# Computed gap between filled and empty levels and maximum atomic spin moment for arsenic-doped crystals that contain oxygen

Listed here are 14 arsenic-doped crystals that contain oxygen together with their gap between filled and empty levels and maximum atomic spin moment. All values were obtained from PBEsol calculations carried out in VASP 6.6.1.

| crystal | crystal structure | defect | gap between filled and empty levels (eV) | max. spin moment of an atom (μB) |
|---|---|---|---|---|
| Si3SnO8 | Cmmm | As-doped, cell of 48 atoms | 0.59 | 0.4 |
| Si3GeO8 | P-4 | As-doped, cell of 24 atoms | 1.07 | 0.4 |
| Ta2O5 | Pbam | As-doped, cell of 28 atoms | 0.84 | 0.4 |
| KBe2BO3F2 | R32 | As-doped, cell of 36 atoms | 0.89 | 0.4 |
| Si2N2O | Cmc2_1 | As-doped, cell of 30 atoms | 0.71 | 0.4 |
| Ba2TiSnO6 | Amm2 | As-doped, cell of 30 atoms | 0.00 | 0.3 |
| Ta3NbO10 | Amm2 | As-doped, cell of 28 atoms | 0.75 | 0.3 |
| Ga2TeSO | Imm2 | As-doped, cell of 30 atoms | 0.33 | 0.3 |
| Ba2ZrTiO6 | P4mm | As-doped, cell of 40 atoms | 0.00 | 0.3 |
| Mg4ZnO5 | C2/m | As-doped, cell of 30 atoms | 0.20 | 0.3 |
| LaAlO3 | R-3c | As-doped, cell of 40 atoms | 0.04 | 0.3 |
| Sn2SeO3 | R-3m | As-doped, cell of 24 atoms | 0.00 | 0.3 |
| Mg6ZnCdO8 | P4/mmm | As-doped, cell of 32 atoms | 0.00 | 0.3 |
| LaGaS2O | Pbcm | As-doped, cell of 40 atoms | 0.24 | 0.2 |

A mean gap between filled and empty levels of 0.79 eV is found for the 3 crystals that contain silicon, against 0.30 eV for all others in the table. There is a general tendency for the maximum atomic spin moment to be larger when the gap between filled and empty levels is larger. Against this tendency, the maximum atomic spin moment of As-doped LaGaS2O is smaller than that of As-doped Ba2TiSnO6, 0.2 μB as opposed to 0.3 μB, even though As-doped LaGaS2O has the larger gap between filled and empty levels of the two (0.24 eV as opposed to 0.00 eV).